**The mean nearest-neighbour distance and formation energy of crystals that contain platinum**

The table below collects the mean nearest-neighbour distance and formation energy of 9 crystals that contain platinum, all of them calculated with r2SCAN+D3(BJ) in the unnamed plane-wave code.

| crystal | mean nearest-neighbour distance (Å) | formation energy (eV/atom) |
|---|---|---|
| HfPtS4 (P2/m) | 2.4392 | −1.11 |
| PtSnS4 (P3m1) | 2.4743 | −0.55 |
| ZrPtSe2S2 (Pm) | 2.4821 | −1.02 |
| NbPtSe3S (P3m1) | 2.5149 | −0.74 |
| Pt6Te6SeS5 (P31m) | 2.5609 | −0.39 |
| PtSnSe4 (P3m1) | 2.6069 | −0.43 |
| Cu2AgPt (I4/mmm) | 2.6164 | −0.06 |
| Pt3Te5Se (R3) | 2.6406 | −0.42 |
| PtSnTe4 (P3m1) | 2.8232 | −0.28 |

A tendency can be seen between the two properties, in that a higher formation energy usually comes with a larger mean nearest-neighbour distance. Compare PtSnS4 and ZrPtSe2S2. Although the formation energy of PtSnS4 is higher (−0.55 eV/atom against −1.02 eV/atom), its mean nearest-neighbour distance (2.4743 Å) is smaller than the 2.4821 Å of ZrPtSe2S2. In the series PtSnS4 −0.55 eV/atom, PtSnSe4 −0.43 eV/atom, PtSnTe4 −0.28 eV/atom, where only one element changes as one moves down a group of the periodic table, the formation energy rises at each step.